Density of states near the Fermi level, defect formation energy and maximum shift of a host atom of point defects in crystals that contain gallium

This table brings together 17 point defects in crystals that contain gallium and reports their density of states near the Fermi level, defect formation energy and maximum shift of a host atom, which we compute with PBE in the unnamed plane-wave code.

\begin{tabular}{lrrrrr}
\hline
crystal & crystal structure & defect & DOS within 0.4 eV of the Fermi level (states/eV per atom) & defect formation energy (eV) & max. shift of a host atom (Å) \\
\hline
AlGa5Ru6 & Pmmm & Ga vacancy (site 2 of 3), cell of 23 atoms & 1.0 & 3.11 & 0.07 \\
GaNi & CsCl type & Ni vacancy, cell of 31 atoms & 0.5 & -0.30 & 0.06 \\
YGa5Co & P4/mmm & Co-on-Ga antisite (12-fold site), cell of 28 atoms & 0.4 & 0.76 & 0.16 \\
GaHg2PtPb2 & R-3m & Pt vacancy, cell of 23 atoms & 0.4 & 0.89 & 0.38 \\
Ga8AuSb & C2 & Ga vacancy (3-fold site), cell of 29 atoms & 0.4 & 0.41 & 1.12 \\
Ga2InAu2 & P6\_3/mmc & Ga vacancy, cell of 29 atoms & 0.4 & 0.87 & 0.11 \\
Li2Ga4PtRh & R-3m & Rh-on-Li antisite, cell of 32 atoms & 0.3 & -0.10 & 0.04 \\
Al5GaAs6 & C2/m & Ga-on-Al antisite (site 3 of 3), cell of 36 atoms & 0.3 & 0.59 & 0.05 \\
ScGa2InSe6 & P-3m1 & Ga-on-Sc antisite, cell of 40 atoms & 0.3 & 2.53 & 0.91 \\
AlGa2In3Te4S4 & Pm & Ga-on-S antisite (site 2 of 4), cell of 28 atoms & 0.3 & 1.37 & 0.62 \\
Li2Zn2GaSb & Pm & Ga-on-Sb antisite (next to 6 Li and 5 Zn), cell of 36 atoms & 0.2 & 0.42 & 0.58 \\
BaCaGa4P4 & P-3m1 & Ca interstitial, cell of 31 atoms & 0.2 & 0.10 & 0.28 \\
Ga2AsN & R3m & H interstitial, cell of 29 atoms & 0.2 & -0.08 & 0.69 \\
GaB6As & C2 & As interstitial, cell of 33 atoms & 0.1 & 2.20 & 1.97 \\
Ga2In2Sb3As & R3m & As-on-In antisite (site 2 of 2), cell of 32 atoms & 0.1 & 0.99 & 0.05 \\
GaInAsN & R3m & As-on-In antisite, cell of 28 atoms & 0.1 & 2.05 & 0.15 \\
Ga2SbAs & R3m & As-on-Sb antisite, cell of 28 atoms & 0.0 & -0.44 & 0.14 \\
\hline
\end{tabular}

The maximum shift of a host atom and the defect formation energy show no clear relation in this table. Averaged over the 3 crystals that contain aluminium, the defect formation energy comes to 1.69 eV, compared with 0.74 eV for the rest.

The defects are neutral, and their energies refer to atoms exchanged with the pure elements.